# Calculated density and mean nearest-neighbour distance for crystals that contain aluminium

Here are calculated density and mean nearest-neighbour distance for 10 crystals that contain aluminium. The calculations were done with GFN1-xTB in tblite. The mean atomic mass needs no calculation and follows directly from each formula.

```json
[
  {"crystal": "Al4As3P (P6_3mc)", "density (g/cm³)": 3.5, "mean nearest-neighbour distance (Å)": 2.39, "mean atomic mass (u)": 45},
  {"crystal": "Al2In2BP5 (Cm)", "density (g/cm³)": 3.5, "mean nearest-neighbour distance (Å)": 2.28, "mean atomic mass (u)": 45},
  {"crystal": "AlAs (R-3m)", "density (g/cm³)": 3.6, "mean nearest-neighbour distance (Å)": 2.47, "mean atomic mass (u)": 51},
  {"crystal": "Al2GaInAsP3 (Cm)", "density (g/cm³)": 3.7, "mean nearest-neighbour distance (Å)": 2.40, "mean atomic mass (u)": 51},
  {"crystal": "Al3Ga2As3P2 (Imm2)", "density (g/cm³)": 3.8, "mean nearest-neighbour distance (Å)": 2.40, "mean atomic mass (u)": 51},
  {"crystal": "AlGa2In2P5 (Cm)", "density (g/cm³)": 3.9, "mean nearest-neighbour distance (Å)": 2.43, "mean atomic mass (u)": 55},
  {"crystal": "Al2Ga2As3P (P-4m2)", "density (g/cm³)": 4.1, "mean nearest-neighbour distance (Å)": 2.43, "mean atomic mass (u)": 56},
  {"crystal": "GaAl3As4 (R3m)", "density (g/cm³)": 4.2, "mean nearest-neighbour distance (Å)": 2.43, "mean atomic mass (u)": 56},
  {"crystal": "Al3Ga4SbAs6 (I-4m2)", "density (g/cm³)": 4.7, "mean nearest-neighbour distance (Å)": 2.46, "mean atomic mass (u)": 67},
  {"crystal": "AlGa7As6N2 (R3m)", "density (g/cm³)": 4.9, "mean nearest-neighbour distance (Å)": 2.31, "mean atomic mass (u)": 62}
]
```

- Mean density: 4.2 g/cm³ for the 7 crystals that contain gallium, 3.5 g/cm³ for all others.
- As a rule, the higher the density, the higher the mean atomic mass, although the trend is not strict.
- AlGa7As6N2 does not fit the trend. Compared with Al3Ga4SbAs6, its density is higher (4.9 g/cm³ against 4.7 g/cm³), while its mean atomic mass is lower (62 u against 67 u).
- Al3Ga4SbAs6 is less dense than AlGa7As6N2 even though its atoms are heavier. The reason is that they take up more room, with a volume per atom of 23.57 Å³ against 20.86 Å³. Density is mean atomic mass over volume per atom, so the larger volume outweighs the extra mass.